Below are mean nearest-neighbour distance and density of 12 crystals that contain magnesium, calculated with PET-OMAD-S using UPET 0.3.1. The mean atomic mass is not a calculated result. It follows from the formula.

```
crystal               mean atomic mass (u)  mean nearest-neighbour distance (Å)  density (g/cm³)
MgNi2AgGe2 (Pmn2_1)                   65.8                               2.4750              7.5
Mg4CdSe5 (I-4m2)                      60.4                               2.5777              3.8
MgZn8CdSe10 (P3m1)                    72.5                               2.4544              5.2
BaMgS2 (P4/mmm)                       56.4                               2.9607              3.6
Mg3ZnTe4 (P-43m)                      81.1                               2.7021              4.2
CaMg14Zr (P-6m2)                      29.5                               3.1252              2.1
MgBe9Ga2 (P-62m)                      20.4                               2.2995              3.1
LiMg3 (Fm-3m)                         20.0                               3.0223              1.6
Sr2MgWS6 (I4/m)                       57.6                               2.5054              4.5
Mg3Zn2CdSe3S3 (P31m)                  54.1                               2.4122              3.8
Mg3CdTe4 (P-43m)                      87.0                               2.7894              4.3
MgCd4Te3Se2 (I-4m2)                  101.5                               2.7107              5.4
```

The density is highest for MgNi2AgGe2 and lowest for LiMg3, at 7.5 g/cm³ and 1.6 g/cm³ respectively. As a rule, the entries with a higher mean atomic mass are also those with a higher density.

Compare Mg3CdTe4 with MgNi2AgGe2. Mg3CdTe4 has the higher mean atomic mass, 87.0 u against 65.8 u, and still its density of 4.3 g/cm³ is lower than the 7.5 g/cm³ of MgNi2AgGe2. Volume per atom explains the result. For Mg3CdTe4 it is 33.5 Å³, for MgNi2AgGe2 only 14.6 Å³, and the difference is large enough that Mg3CdTe4 is less dense despite its heavier atoms.

Calculations of this kind do not show whether all of these crystals can be made, and some exist only on paper.